This page collects calculated minimum optical phonon frequency and maximum zone-centre phonon frequency without LO shift for 15 crystals that contain nitrogen. The calculations were carried out in MACE 0.3.16 at the MACE-MPA-0 level. No calculation is needed for the mean atomic mass, which is given by the formula.

```
crystal            min. optical phonon at Γ (cm⁻¹)  mean atomic mass (u)  max. phonon at Γ, no LO shift (cm⁻¹)
MnMoN (I-4m2)                                  125                 54.97                                 586.3
Zr2Ta3N5 (R-3m)                                 30                 79.53                                 491.9
YGa2InN4 (I-4m2)                              -257                 49.90                                 584.2
AlGa3B2N6 (Cm)                                -177                 28.48                                 910.0
Ge3Sn3N8 (Pm)                                   59                 49.01                                 782.7
TaW2N3 (P-62c)                                 102                 98.44                                 521.5
ScAl2GaN4 (Cm)                                 148                 28.08                                 683.5
ZrTiV2N4 (P2/m)                                -95                 37.13                                 557.2
Al2In4Sb5N (P3m1)                              -40                 94.67                                 672.1
Sc6InN7 (C2/m)                                 143                 34.47                                 599.8
HfTa3W2N6 (Pmm2)                               -76                 97.76                                 527.4
YSc4BN6 (P3m1)                                -320                 30.30                                1081.6
TiNbMo2N4 (Pmmm)                              -207                 48.59                                 434.0
AlB3P2N2 (P3m1)                                133                 18.67                                 804.7
YSc2InN4 (P2/m)                                113                 43.71                                 582.9
```

The highest minimum optical phonon frequency in the table is found for ScAl2GaN4 (148 cm⁻¹), the lowest for YSc4BN6 (-320 cm⁻¹). When the mean atomic mass and the minimum optical phonon frequency are compared across the table, no consistent relation is found. The mean atomic mass of Ge3Sn3N8, 49.01 u, is close to that of TiNbMo2N4, 48.59 u. The minimum optical phonon frequency, however, is 59 cm⁻¹ for Ge3Sn3N8 and -207 cm⁻¹ for TiNbMo2N4. Where a phonon frequency in the table is shown with a minus sign, an imaginary frequency is meant, and the structure is not stable in this form.